The data set covers 11 crystals that contain iron. Their volume per atom and degree of spin polarisation near the Fermi level are computed values, from LDA calculations run in Quantum ESPRESSO 7.5.

| crystal | structure | volume per atom (Å³) | degree of spin polarisation (%) |
|---|---|---|---|
| FeHO2 | Cmcm | 7.310 | 97 |
| FePd | CsCl type | 13.041 | 85 |
| Fe4Co3Pd | Im-3m | 11.263 | 73 |
| Fe2CoNi2Pd3 | Pmmm | 11.972 | 55 |
| Fe2NiPdPt2 | Cm | 12.775 | 48 |
| Ba2TaFeO6 | P4/mmm | 12.708 | 42 |
| FeAs | NiAs type | 13.142 | 35 |
| Fe2CoNiB2 | Fmm2 | 8.233 | 32 |
| BaFeO3 | cubic perovskite | 11.476 | 25 |
| In2Fe4Co | R-3m | 12.806 | 17 |
| Fe2Co | Cmmm | 10.610 | 16 |

Across these entries, volume per atom does not follow degree of spin polarisation near the Fermi level in any obvious way. Of the crystals listed, FeHO2 has the smallest volume per atom (7.310 Å³) and FeAs the largest (13.142 Å³).